# Computed values of mean nearest-neighbour distance and density for crystals that contain tungsten

For this report I calculated the mean nearest-neighbour distance and density of 17 crystals that contain tungsten with CHGNet 0.3.0, using the chgnet package, and the results are collected in the table. The mean atomic mass in the table is not a result of my calculations. It follows directly from the formula of each crystal.

<table>
<tr><th>crystal</th><th>structure</th><th>mean nearest-neighbour distance (Å)</th><th>mean atomic mass (u)</th><th>density (g/cm³)</th></tr>
<tr><td>NbW</td><td>CsCl type</td><td>2.816</td><td>138</td><td>13.37</td></tr>
<tr><td>NbIr6W</td><td>P-6m2</td><td>2.753</td><td>179</td><td>19.80</td></tr>
<tr><td>WMo2</td><td>Fmmm</td><td>2.742</td><td>125</td><td>12.96</td></tr>
<tr><td>TiW</td><td>Cmmm</td><td>2.731</td><td>116</td><td>11.89</td></tr>
<tr><td>W3Mo2Si10</td><td>Fmmm</td><td>2.625</td><td>68</td><td>8.31</td></tr>
<tr><td>Nb3Ga2W3</td><td>R32</td><td>2.623</td><td>121</td><td>12.06</td></tr>
<tr><td>NbW2Si6</td><td>Fmmm</td><td>2.564</td><td>70</td><td>8.25</td></tr>
<tr><td>WP</td><td>I4_1md</td><td>2.453</td><td>107</td><td>12.33</td></tr>
<tr><td>HfWN2</td><td>P-6m2</td><td>2.229</td><td>98</td><td>14.64</td></tr>
<tr><td>ZrWN2</td><td>R-3m</td><td>2.229</td><td>76</td><td>11.06</td></tr>
<tr><td>TaW2N3</td><td>P-6m2</td><td>2.210</td><td>98</td><td>15.49</td></tr>
<tr><td>Sr3FeWO7</td><td>I4mm</td><td>2.110</td><td>51</td><td>6.01</td></tr>
<tr><td>Sr2NiWO6</td><td>I4/m</td><td>2.096</td><td>51</td><td>6.67</td></tr>
<tr><td>La2WO6</td><td>I-42m</td><td>2.091</td><td>62</td><td>6.07</td></tr>
<tr><td>Na2WO4</td><td>spinel</td><td>1.998</td><td>42</td><td>4.86</td></tr>
<tr><td>NbWO5</td><td>Amm2</td><td>1.934</td><td>51</td><td>5.92</td></tr>
<tr><td>Re2WMoO12</td><td>P4mm</td><td>1.893</td><td>53</td><td>6.25</td></tr>
</table>

Crystals with a higher mean atomic mass mostly have a larger mean nearest-neighbour distance as well, though this is a tendency and not a strict rule. I noticed at least one case that does not fit. With 98 u, the mean atomic mass of HfWN2 is higher than the 68 u of W3Mo2Si10, but the mean nearest-neighbour distance of HfWN2 is smaller, at 2.229 Å against 2.625 Å. I found the largest mean nearest-neighbour distance for NbW, at 2.816 Å, while the smallest belongs to Re2WMoO12, at 1.893 Å.